# Table of effective electron mass and lattice parameter a for crystals with the rock-salt structure

The table lists the effective electron mass and lattice parameter a of 11 crystals with the rock-salt structure, calculated with AM05 in SIESTA.

| crystal | electron mass (mₑ) | a (Å) |
|---|---|---|
| BaTe | 0.306 | 6.984 |
| CaTe | 0.318 | 6.320 |
| RbF | 0.474 | 5.698 |
| KF | 0.551 | 5.362 |
| SrO | 0.488 | 5.149 |
| SrTe | 0.302 | 6.644 |
| AgBr | 0.195 | 5.729 |
| CaO | 0.544 | 4.789 |
| PbTe | 0.128 | 6.493 |
| PbS | 0.146 | 5.955 |
| CsF | 0.409 | 6.038 |

The lattice parameter a ranges from 4.789 Å for CaO to 6.984 Å for BaTe. On the whole, a larger effective electron mass goes with a smaller lattice parameter a.

BaTe and PbS depart from this pattern. The effective electron mass is larger for BaTe (0.306 mₑ) than for PbS (0.146 mₑ), yet the lattice parameter a of BaTe, at 6.984 Å, is larger than the 5.955 Å found for PbS. Likewise, CaTe has the larger effective electron mass when compared with AgBr (0.318 mₑ against 0.195 mₑ), but the lattice parameter a of CaTe, 6.320 Å, is larger than that of AgBr, 5.729 Å. Along CaTe 6.320 Å, SrTe 6.644 Å, BaTe 6.984 Å, where a single element moves down its group, the lattice parameter a grows at every step.